Each of the 9 point defects in crystals that contain oxygen in the table was calculated with HSEsol in the unnamed plane-wave code, and the rows give the resulting maximum atomic spin moment and maximum gap near the Fermi level. All calculations start from structures that were relaxed earlier with r2SCAN.

```
crystal,crystal structure,defect,max. spin moment of an atom (μB),max. gap near the Fermi level (eV)
BiFeO3,R3c,"Bi-on-Fe antisite, cell of 30 atoms",3.9,2.3
ScInSi2O7,C2,"Si vacancy, cell of 32 atoms",1.0,2.3
Zr2HfTiO8,I-42m,"V-doped, cell of 60 atoms",0.9,3.3
ZrHfSi2O8,I-4m2,"Si vacancy (site 2 of 2), cell of 35 atoms",0.9,3.5
Si2GeO6,C2,"Ge vacancy, cell of 35 atoms",0.7,3.0
MgZnO2,Pmc2_1,"Mg vacancy, cell of 31 atoms",0.5,2.7
Mg2HfGeO6,R3,"Mg vacancy (site 2 of 2), cell of 39 atoms",0.4,4.6
Li2TaNbO6,R3,"Li vacancy (site 1 of 2), cell of 39 atoms",0.2,4.3
La4Zr3HfO14,R-3m,"H-doped, cell of 44 atoms",0.1,3.8
```

The maximum atomic spin moment and the maximum gap near the Fermi level move mostly in opposite directions: a larger maximum atomic spin moment usually goes with a smaller maximum gap near the Fermi level. The tendency does not hold for the Si vacancy in ZrHfSi2O8 compared with the Mg vacancy in MgZnO2. With 0.9 μB its maximum atomic spin moment is larger than the 0.5 μB of the Mg vacancy in MgZnO2, while its maximum gap near the Fermi level of 3.5 eV is larger than 2.7 eV. In the maximum atomic spin moment column, the top value is found for the Bi-on-Fe antisite in BiFeO3 and the bottom value for H-doped La4Zr3HfO14, 3.9 μB and 0.1 μB respectively.